# Computed values: maximum atomic spin moment and defect formation energy of point defects in crystals that contain sulfur

Each row is one of 11 point defects in crystals that contain sulfur. The maximum atomic spin moment and defect formation energy come from calculations with rev-vdW-DF2. The program was VASP.

```
crystal    crystal structure                                             defect  max. spin moment of an atom (μB)  defect formation energy (eV)
WMoSe2S2                P3m1  W-on-Se antisite (next to 3 Mo), cell of 24 atoms                              1.16                          5.74
VMoSe2S2               P-6m2                 S-on-Mo antisite, cell of 24 atoms                              0.77                          5.51
MoS2                P6_3/mmc                  Mo interstitial, cell of 25 atoms                              0.04                          5.38
Al4Se3S                   Cm                 Al-on-S antisite, cell of 32 atoms                              0.06                          4.58
WMoTeS3                 P3m1                Mo-on-Te antisite, cell of 24 atoms                              1.30                          3.36
Hf3TiS8                 P2/m          S vacancy (site 2 of 3), cell of 23 atoms                              0.64                          3.02
WMoTe3S                P-3m1                        W vacancy, cell of 35 atoms                              0.00                          2.56
MnPS3                   C2/m                       Mn vacancy, cell of 29 atoms                              4.16                          1.48
TiMoTe2S2              P-6m2                        S vacancy, cell of 23 atoms                              0.00                          1.32
MnNiP2S6                  C2          S vacancy (site 2 of 3), cell of 29 atoms                              4.05                          1.17
NiPS3                   C2/m                        P vacancy, cell of 29 atoms                              0.78                          0.66
```

A near match in maximum atomic spin moment (0.77 μB for the S-on-Mo antisite in VMoSe2S2, 0.78 μB for the P vacancy in NiPS3) does not mean a near match in defect formation energy. Here it is 5.51 eV against 0.66 eV. Sorting by maximum atomic spin moment does not sort by defect formation energy. In this set they seem unrelated. Each defect carries no charge. The energies assume atoms are exchanged with the pure elements.